Crystals of space group P-6m2 and their maximum atomic spin moment and formation energy

For 10 crystals of space group P-6m2, the maximum atomic spin moment and formation energy were calculated with PBEsol. The calculations were run in the unnamed plane-wave code, and the results are collected in the table below.

| crystal | max. spin moment of an atom (μB) | formation energy (eV/atom) |
|---|---|---|
| Co12PdIr3 | 1.7 | 0.09 |
| Eu6InAg | 7.0 | -0.20 |
| Fe2SiSn | 1.2 | -0.21 |
| Gd2GaAu2Sb | 7.0 | -0.81 |
| GaRu6Sn | 0.2 | 0.16 |
| Co3Ge2 | 0.8 | -0.16 |
| EuAlGe | 6.7 | -0.61 |
| CrNi3 | 0.3 | 0.04 |
| Gd2GaAu2Bi | 7.0 | -0.68 |
| GdYN2 | 6.8 | -1.66 |

- The formation energy ranges from -1.66 eV/atom for GdYN2 to 0.16 eV/atom for GaRu6Sn.
- Where the maximum atomic spin moment is larger, the formation energy is mostly lower.
- The tendency does not hold for Co12PdIr3 and Co3Ge2. Of the two, Co12PdIr3 has the larger maximum atomic spin moment, at 1.7 μB compared with 0.8 μB. Its formation energy, however, is higher: 0.09 eV/atom compared with -0.16 eV/atom.
- Averaged over the 3 crystals that contain gadolinium, the formation energy is -1.05 eV/atom. The remaining crystals average -0.13 eV/atom.